Listed below are the volume per atom, formation energy and maximum atomic spin moment of 9 crystals of space group I4/mmm, as calculated with PBE+U in VASP.

| crystal | volume per atom (Å³) | formation energy (eV/atom) | max. spin moment of an atom (μB) |
|---|---|---|---|
| Li2LaV2O7 | 10.88 | -2.76 | 0.58 |
| Ca3Fe2O6 | 12.83 | -2.58 | 4.13 |
| Ba3Fe2O6 | 15.99 | -2.48 | 4.13 |
| Ba3V2O7 | 14.46 | -2.93 | 0.99 |
| CsRb2Ni2F7 | 16.36 | -2.67 | 1.83 |
| Ba2SrCr2O7 | 13.76 | -2.66 | 2.09 |
| Ba4Cr3O10 | 13.78 | -2.59 | 2.60 |
| Sr3Fe2O6 | 14.26 | -2.55 | 4.13 |
| BaEu3I8 | 44.43 | -1.92 | 6.75 |

Values of the formation energy range from -2.93 eV/atom for Ba3V2O7 to -1.92 eV/atom for BaEu3I8. In most cases, the formation energy is higher where the maximum atomic spin moment is larger. Counter to the trend, Ba3V2O7 shows a formation energy of -2.93 eV/atom, which is lower than the -2.76 eV/atom found for Li2LaV2O7, even though Ba3V2O7 has the larger maximum atomic spin moment (0.99 μB against 0.58 μB).